The table below lists the band gaps of 8 crystals that contain selenium, which I calculated with HSE12 in VASP. Prior to these calculations, the crystal structures were relaxed with r2SCAN+D3(BJ). I derived the mean atomic mass from the chemical formula, not from the calculations.

```
crystal           band gap (eV)  mean atomic mass (u)
ZrTiSe4 (P2/m)              0.7                    76
Zr3TiSe8 (P-3m1)            0.9                    79
PdSe2 (Pnnm)                0.0                    88
PdSe2 (Fd-3m)               0.5                    88
Hg4Se3S (Pm)                2.1                   134
Hg4Se3S (Cc)                2.2                   134
Hg4Se3S (Cm)                2.2                   134
Hg4Se3S (P-1)               2.2                   134
```

In general, the mean atomic mass is higher where the band gap is larger, though not in every case. The tendency does not hold for ZrTiSe4 and PdSe2 (Pnnm). The band gap of ZrTiSe4 is larger (0.7 eV, against 0.0 eV for PdSe2 (Pnnm)). Its mean atomic mass is lower (76 u, against 88 u). Separating the 4 crystals that contain sulfur from the rest gives mean band gaps of 2.2 eV and 0.5 eV, respectively.